The Fermi velocity and density of states near the Fermi level of crystals that contain tungsten

For a first look at crystals that contain tungsten, the table shows the Fermi velocity and density of states near the Fermi level of 10 of them, as calculated with PBEsol in FLEUR MaX-R8.1. The crystal structures themselves come from an earlier relaxation with r2SCAN, a separate method. One column is different from the rest: the mean atomic mass follows from the formula and is not a calculated result.

```
crystal  structure  mean Fermi velocity (×10⁵ m/s)  DOS within 0.2 eV of the Fermi level (states/eV per atom)  mean atomic mass (u)
RuW3          P2/m                            4.49                                                        0.9                163.15
NbW           Cmme                            5.98                                                        0.7                138.37
WB2         P6/mmm                            7.25                                                        0.5                 68.49
HfW2N         Cmmm                            3.49                                                        0.7                140.04
TiW           R-3m                            3.76                                                        1.5                115.85
NbWMo         P3m1                            7.80                                                        0.5                124.23
NiW         P4/mmm                            4.15                                                        0.9                121.27
WSiC2         P3m1                            4.67                                                        0.3                 58.99
W2Mo          Fmmm                            7.67                                                        0.5                154.54
TaW           Cmme                            5.76                                                        0.7                182.39
```

The Fermi velocity and the density of states near the Fermi level tend to move in opposite directions: where the Fermi velocity is higher, the density of states near the Fermi level is mostly lower. RuW3 and HfW2N go against this. With 4.49 ×10⁵ m/s, RuW3 has the higher Fermi velocity (for HfW2N it is 3.49 ×10⁵ m/s), but the density of states near the Fermi level of RuW3, 0.9 states/eV per atom, is higher than that of HfW2N, 0.7 states/eV per atom. The Fermi velocity runs from 3.49 ×10⁵ m/s for HfW2N up to 7.80 ×10⁵ m/s for NbWMo.